## Longitudinal speed of sound and bulk modulus of crystals that contain lithium

Below, the table shows the longitudinal speed of sound and bulk modulus of 8 crystals that contain lithium, as we calculate them with PET-OMAD-S in UPET 0.3.1.

```
crystal	structure	longitudinal speed of sound (km/s)	bulk modulus (GPa)
LiAlW2O8	P2	5.6	141.91
LiNiH2	P4/mmm	7.5	131.12
LiSbS3	R3c	4.7	49.22
Li3As	Cu3Au type	4.7	42.52
Ba3SrLi4P4	C2/m	4.6	39.09
Li8Se3S	Pm-3m	5.1	34.32
NaLi3Br4	Pm-3m	3.8	27.87
K4Li4Se3S	I4mm	4.1	25.28
```

Most crystals follow one pattern here: the higher the bulk modulus, the higher the longitudinal speed of sound. LiSbS3 does not follow this trend. Its bulk modulus is higher than that of Li8Se3S (49.22 GPa against 34.32 GPa), but its longitudinal speed of sound is lower (4.7 km/s against 5.1 km/s). Whether all of these crystals can be made is a question these calculations do not answer, and some of them exist only on paper.